### Mean nearest-neighbour distance, density and minimum optical phonon frequency of crystals of space group I4/mmm

Collected here are 9 crystals of space group I4/mmm together with their mean nearest-neighbour distance, density and minimum optical phonon frequency, as calculated in UPET 0.3.1 with PET-OMat-S.

| crystal | mean nearest-neighbour distance (Å) | density (g/cm³) | min. optical phonon at Γ (cm⁻¹) |
|---|---|---|---|
| YC2 | 1.683 | 4.48 | 317 |
| Hf2Cu | 2.842 | 12.45 | 121 |
| Zr2Ag | 3.039 | 7.47 | 111 |
| GdFe2Ge2 | 2.508 | 8.34 | 109 |
| Pt3W | 2.769 | 20.62 | 99 |
| HfMo2Si2 | 2.506 | 8.66 | 86 |
| Zn6SnSe7 | 2.636 | 6.10 | -76 |
| Li2PdI6 | 2.961 | 4.47 | -162 |
| Mo4N3 | 2.129 | 9.16 | -219 |

For these crystals, there is no evident connection between the density and the minimum optical phonon frequency. Although the density of YC2 (4.48 g/cm³) is close to that of Li2PdI6 (4.47 g/cm³), their minimum optical phonon frequencies differ clearly: 317 cm⁻¹ against -162 cm⁻¹. The minimum optical phonon frequency ranges from -219 cm⁻¹ for Mo4N3 up to 317 cm⁻¹ for YC2.

In the table of phonon frequencies, a negative entry stands for an imaginary frequency, and such a frequency tells us that the structure is not stable in this form.